Crystals of three elements, calculated volume per atom and density

The volume per atom and density shown here for 13 crystals of three elements are calculated values. VASP was used, with PBE as the method. The mean atomic mass is derived from the formula of each crystal rather than calculated.

```
crystal	structure	volume per atom (Å³)	mean atomic mass (u)	density (g/cm³)
MgZn5O6	Cmmm	10.07	37.3	6.1
AlGa5N6	P3m1	11.57	38.3	5.5
ZrBF	P4/nmm	12.11	40.3	5.5
LaHfF5	P4/mmm	12.87	58.9	7.6
BaZr2O5	C2	14.69	50.0	5.6
Ca2Al2O3	P1	15.06	26.0	2.9
ZnCdF4	P4/mmm	15.51	42.3	4.5
SiGe2N	P6/mmm	17.79	46.8	4.4
Cd4TeO3	P4/mmm	18.41	78.2	7.0
NbSbO	P4/nmm	18.65	76.9	6.8
ZrSi3O8	P-4m2	20.25	25.3	2.1
Si2Bi2S	P-3m1	23.64	101.2	7.1
Sn2SeS3	I4/mmm	26.99	68.8	4.2
```

For LaHfF5, a density of 7.6 g/cm³ is calculated, which is the highest in the table. The lowest density is that of ZrSi3O8, 2.1 g/cm³. Crystals with a higher density tend to have a higher mean atomic mass as well.

MgZn5O6 and Sn2SeS3 go against this. Although the density of MgZn5O6 (6.1 g/cm³) is higher than that of Sn2SeS3 (4.2 g/cm³), a lower mean atomic mass is obtained for MgZn5O6: 37.3 u against 68.8 u. Although the atoms of Sn2SeS3 are heavier on average, Sn2SeS3 has the lower density. The explanation lies in the volume per atom, which is 26.99 Å³ for Sn2SeS3 and 10.07 Å³ for MgZn5O6. Density being mass per volume, the extra room more than makes up for the higher mass.